Crystals that contain aluminium, computed volumes per atom

The table lists the volumes per atom of 10 crystals that contain aluminium, calculated with PBE in VASP 6.6.1. The mean atomic mass requires no calculation beyond the formula. With PBE, expect slightly larger volumes than measured and correspondingly slightly lower densities.

```
crystal    structure  mean atomic mass (u)  volume per atom (Å³)
Ca4AlO        P4/mmm                  33.9                  30.8
Al2GaSb3      P6/mmm                  81.5                  28.5
ScAl3As4      Pmn2_1                  53.2                  24.9
BeAl6           Cmmm                  24.4                  16.9
Al2P3          P-3m1                  29.4                  16.4
Na3AlO3          P-1                  20.6                  14.0
Al2InN3         Pmmm                  35.1                  13.9
Y3AlN4        P4/mmm                  43.7                  13.6
V2AlC       P6_3/mmc                  35.2                  12.0
Al5Co2Ni3     P4/mmm                  42.9                  11.9
```

The volume per atom and the mean atomic mass show no consistent connection here. Ca4AlO has the largest volume per atom in the table (30.8 Å³), and Al5Co2Ni3 has the smallest volume per atom (11.9 Å³).